### Crystals that contain silicon: density and formation energy

Each row is one of 13 crystals that contain silicon, with its calculated density and formation energy. The method was SevenNet-0, and the program was SevenNet 0.13.0.

| crystal | structure | density (g/cm³) | formation energy (eV/atom) |
|---|---|---|---|
| K2SiSnCO7 | P2_1/m | 2.981 | −2.0233 |
| TiNbSi4 | Amm2 | 4.723 | −0.5632 |
| Y3Si5N9O | Pbcm | 4.170 | −1.5917 |
| ZrHfSi2O8 | Immm | 6.035 | −2.8923 |
| Nb4NiSi | P4/mcc | 7.828 | −0.3706 |
| SiO2 | P3_121 | 2.487 | −2.8378 |
| HfTiSi2 | P2_1/m | 7.257 | −0.8160 |
| In2Si2O7 | C2/m | 4.834 | −2.2850 |
| Si7Ge4Sn | Cm | 3.716 | 0.0301 |
| SiPbC2 | P3m1 | 7.526 | 0.8753 |
| Si3Ge2C3 | P3m1 | 3.714 | 0.2385 |
| TiMo2Si2C5 | R3m | 4.989 | −0.0273 |
| Si3SnO8 | C2/m | 5.050 | −2.3056 |

The density does not follow the formation energy in any clear way. These calculations do not show whether all of these crystals can be made. Some exist only on paper.